The table below lists longitudinal speed of sound and volume per atom for 11 crystals that contain magnesium, all calculated at the SevenNet-0+D3(BJ) level with SevenNet.

| crystal | structure | longitudinal speed of sound (km/s) | volume per atom (Å³) |
|---|---|---|---|
| Mg2CdSnO4 | Pm | 5.155 | 12.74 |
| MgCdHgO3 | Cm | 4.198 | 15.32 |
| MgNb2O6 | P2/c | 5.619 | 11.71 |
| Mg2ZrTi3O10 | Cm | 7.831 | 12.02 |
| MgCdSe2 | R3m | 3.924 | 27.26 |
| MgZrTiO5 | Cmc2_1 | 7.497 | 12.58 |
| MgMnSe2 | P-4m2 | 3.954 | 25.37 |
| Mg2SiSnO6 | R3 | 7.605 | 10.12 |
| MgSc4ZnO8 | F-43m | 7.625 | 11.99 |
| MgZnGa4O8 | F-43m | 6.823 | 10.60 |
| MgZnAl4O8 | F-43m | 8.740 | 9.55 |

With some exceptions, the crystals whose longitudinal speed of sound is higher show a smaller volume per atom. Against this trend, Mg2ZrTi3O10 has a higher longitudinal speed of sound than MgZnGa4O8 (7.831 km/s and 6.823 km/s), but its volume per atom of 12.02 Å³ is larger than the 10.60 Å³ of MgZnGa4O8. Averaged over the 3 crystals that contain cadmium, the longitudinal speed of sound is 4.426 km/s, compared with 6.962 km/s for all others.